**Effective hole mass and band gap of crystals of three elements**

The table below gives effective hole mass and band gap for 16 crystals of three elements, all calculated with rSCAN using GPAW 26.7.0. The crystal structures were relaxed with PBE before these calculations.

```
crystal,structure,hole mass (mₑ),band gap (eV)
Al5BP6,Cm,0.42,1.32
Al5GaP6,Cm,0.42,2.17
Al5InP6,Cm,0.43,2.13
Tl3Br2Cl,P-6m2,0.44,2.43
Si5GeC4,I-4,0.61,1.17
Tl3SbTe3,R3m,0.67,0.79
AuBS2,I-42d,0.68,1.72
Na5Sr2As3,I4/mmm,0.80,0.65
ScBN2,P3m1,1.17,2.41
TiSiC2,R3m,1.40,1.54
AlGaO3,R-3,1.63,4.45
GeSnO4,Pmmm,1.64,0.96
HfGeO4,Cmmm,1.72,2.00
TiSiO4,Cmmm,1.87,1.48
HfGeO4,Pmmm,2.05,1.47
Ag2SnCl6,P4/mnc,2.51,1.61
```

For AlGaO3 the effective hole mass is 1.63 mₑ and for GeSnO4 it is 1.64 mₑ, nearly the same, while the band gap is 4.45 eV for AlGaO3 and 0.96 eV for GeSnO4. Band gap does not follow effective hole mass in any obvious way in these data. For the crystals that contain oxygen, 5 in all, the effective hole mass averages 1.78 mₑ. For the remaining ones it averages 0.87 mₑ.